**Computed density and mean nearest-neighbour distance across crystals that contain antimony**

For this table we calculated the density and mean nearest-neighbour distance of 7 crystals that contain antimony, using r2SCAN+rVV10 as implemented in VASP.

| crystal | structure | density (g/cm³) | mean nearest-neighbour distance (Å) |
|---|---|---|---|
| InBiSb | P6_3/mmc | 8.5 | 3.174 |
| Ge2Sb4Te5Se3 | R3m | 6.4 | 2.903 |
| ScGeSbTe4 | R3m | 5.9 | 2.900 |
| In2SbAs | P-4m2 | 5.6 | 2.704 |
| TlSb2P3 | P-6m2 | 5.4 | 2.553 |
| AlGaSbAs | R3m | 4.7 | 2.511 |
| Ga6Sb3As2P | Pm | 5.3 | 2.473 |

Crystals with a larger mean nearest-neighbour distance tend to have a higher density as well, though not in every case. The trend does not hold for AlGaSbAs and Ga6Sb3As2P. AlGaSbAs has a larger mean nearest-neighbour distance than Ga6Sb3As2P (2.511 Å and 2.473 Å). Its density of 4.7 g/cm³ is still lower than the 5.3 g/cm³ of Ga6Sb3As2P.

Of the crystals in the table, 3 contain arsenic. Their mean density is 5.2 g/cm³, while the rest average 6.6 g/cm³. Among the crystals in the table, InBiSb has the highest density at 8.5 g/cm³, and AlGaSbAs has the lowest at 4.7 g/cm³.